The density of states near the Fermi level, work function and surface energy of films with (110) faces that contain platinum

The table lists 10 films with (110) faces that contain platinum with their density of states near the Fermi level, work function and surface energy. All values were calculated with PBEsol in the unnamed code.

| crystal | crystal structure | film | DOS within 0.2 eV of the Fermi level (states/eV per atom) | work function (eV) | surface energy (J/m²) |
|---|---|---|---|---|---|
| LaPt2Si2(110) | P4/nmm | 6.4 Å | 0.7 | 4.0 | 1.460 |
| PtSn4(110) | Ccce | 11.2 Å | 0.4 | 4.2 | 0.760 |
| MgNbPt2(110) | P4/mmm | 10.1 Å | 0.6 | 4.4 | 2.170 |
| GaPt(110) | P2_13 | 6.9 Å | 0.3 | 4.5 | 1.341 |
| Al5Co4Pt(110) | P4/mmm | 4.0 Å | 1.1 | 4.8 | 2.337 |
| VNiPt(110) | Pmmm | 4.3 Å | 0.8 | 5.0 | 2.229 |
| Fe4CoPt5(110) | P4/mmm | 5.7 Å | 1.1 | 5.1 | 2.570 |
| Pt(110) | fcc | 6.9 Å | 1.9 | 5.2 | 2.278 |
| PdPt2(110) | I4/mmm | 7.8 Å | 1.8 | 5.5 | 2.132 |
| Pt5Rh(110) | P4/mmm | 5.8 Å | 1.8 | 5.7 | 2.339 |

Crystals with a larger work function mostly have a higher density of states near the Fermi level as well. GaPt(110) and LaPt2Si2(110) go against this. GaPt(110) has a larger work function (4.5 eV against 4.0 eV), yet its density of states near the Fermi level is lower (0.3 states/eV per atom against 0.7 states/eV per atom). The largest work function belongs to Pt5Rh(110), at 5.7 eV. The smallest belongs to LaPt2Si2(110), at 4.0 eV.